## Calculated maximum atomic spin moments of crystals that contain iron

Please find below the maximum atomic spin moments of 7 crystals that contain iron, which I calculated with RPBE in Quantum ESPRESSO. All structures had first been relaxed with PBEsol, and the calculations were made on those. The mean atomic mass follows from the formula alone and was not calculated.

| crystal | structure | mean atomic mass (u) | max. spin moment of an atom (μB) |
|---|---|---|---|
| Fe2CoPd | P4mm | 69 | 3.0 |
| Fe6SiGe2Sn3 | P3m1 | 72 | 1.7 |
| FeRu | CsCl type | 78 | 2.6 |
| FeCoBi2O6 | R3 | 63 | 3.5 |
| Fe2CoNi | P4mm | 57 | 2.8 |
| TiFe3N | Pm-3m | 46 | 0.6 |
| Fe2Ni9Pt | P4/mmm | 70 | 2.9 |

In the table, FeCoBi2O6 has the largest maximum atomic spin moment and TiFe3N the smallest maximum atomic spin moment, with values of 3.5 μB and 0.6 μB respectively. In this table, the maximum atomic spin moment and the mean atomic mass do not appear to be related in any clear way.